## Films with (111) faces: electron affinity, ionisation energy and minimum direct gap

The electron affinity, ionisation energy and minimum direct gap given here for 12 films with (111) faces are computed values. They come from HSE06 calculations carried out with VASP. The atomic positions and cell shapes were taken from a prior PBE relaxation.

| crystal | crystal structure | film | electron affinity (eV) | ionisation energy (eV) | minimum direct gap (eV) |
|---|---|---|---|---|---|
| Ge(111) | diamond | 13.3 Å, H-capped | 3.876 | 4.79 | 0.912 |
| Ag2O(111) | Pn-3m | 8.3 Å | 4.354 | 5.83 | 1.482 |
| Cu2O(111) | Pn-3m | 7.5 Å | 3.873 | 5.77 | 1.929 |
| Si(111) | diamond | 15.8 Å, H-capped | 3.554 | 5.13 | 2.367 |
| Rb2SnBr6(111) | Fm-3m | 6.4 Å | 4.527 | 7.30 | 2.775 |
| Rb2TiCl6(111) | Fm-3m | 17.7 Å | 4.111 | 7.66 | 3.567 |
| Cs2TeCl6(111) | Fm-3m | 18.7 Å | 3.098 | 6.74 | 3.702 |
| Sr3H4Cl2(111) | – | 10 Å, Cl at the surface | 4.002 | 7.08 | 4.506 |
| PbF2(111) | fluorite | 10.4 Å | 2.126 | 7.73 | 5.694 |
| Sr3H2F4(111) | – | 10 Å, H at the surface | 1.049 | 6.40 | 5.916 |
| Sr3Cl2F4(111) | – | 10 Å, Cl at the surface | 2.810 | 9.60 | 6.791 |
| BaF2(111) | fluorite | 10.9 Å | 1.016 | 8.78 | 7.780 |

Of all crystals listed, BaF2(111) has the largest minimum direct gap (7.780 eV). Ge(111) has the smallest minimum direct gap (0.912 eV). Crystals with a higher ionisation energy tend to have a larger minimum direct gap. The trend is not strict. Compare Rb2TiCl6(111) with Sr3H2F4(111). The ionisation energy is 7.66 eV for Rb2TiCl6(111) and 6.40 eV for Sr3H2F4(111). The minimum direct gap, however, is 3.567 eV for Rb2TiCl6(111) and 5.916 eV for Sr3H2F4(111), so that of Rb2TiCl6(111) is smaller. 4 crystals in the table contain fluorine. Their mean minimum direct gap is 6.545 eV. The remaining crystals average 2.655 eV.